## Values of band gap, mean nearest-neighbour distance and formation energy calculated for crystals of space group Fd-3m

The table lists the band gap, mean nearest-neighbour distance and formation energy of 10 crystals of space group Fd-3m, calculated with PBE in CP2K 2026.2.

| crystal | band gap (eV) | mean nearest-neighbour distance (Å) | formation energy (eV/atom) |
|---|---|---|---|
| HfO2 | 4.881 | 1.937 | -3.358 |
| CsW2Se6 | 0.000 | 2.688 | -0.245 |
| Lu2Ti2O7 | 2.580 | 2.023 | -3.284 |
| CsMo2Se6 | 0.000 | 2.699 | -0.277 |
| Nb2Pb2O7 | 1.004 | 2.113 | -2.104 |
| Lu2Zr2O7 | 2.384 | 2.135 | -3.407 |
| RbOs2O6 | 0.000 | 2.056 | -1.278 |
| Lu2Hf2O7 | 3.002 | 2.109 | -3.552 |
| WS2 | 0.000 | 2.431 | -0.482 |
| RuW | 0.000 | 2.773 | 0.140 |

The mean nearest-neighbour distance ranges from 1.937 Å for HfO2 to 2.773 Å for RuW. Ordered by mean nearest-neighbour distance, the crystals fall roughly into the reverse order of band gap. The trend does not hold for Lu2Zr2O7 relative to RbOs2O6. The mean nearest-neighbour distance is larger for Lu2Zr2O7 (2.135 Å) than for RbOs2O6 (2.056 Å), while the band gap is larger for Lu2Zr2O7 (2.384 eV) than for RbOs2O6 (0.000 eV). Replacing one element by its heavier group neighbours does not shift the mean nearest-neighbour distance steadily either way: Lu2Ti2O7 2.023 Å, Lu2Zr2O7 2.135 Å, Lu2Hf2O7 2.109 Å. Lu2Ti2O7 and RbOs2O6 have nearly the same mean nearest-neighbour distance, 2.023 Å and 2.056 Å, but clearly different values of band gap, 2.580 eV and 0.000 eV.

Calculated with PBE, band gaps tend to fall short of measured ones.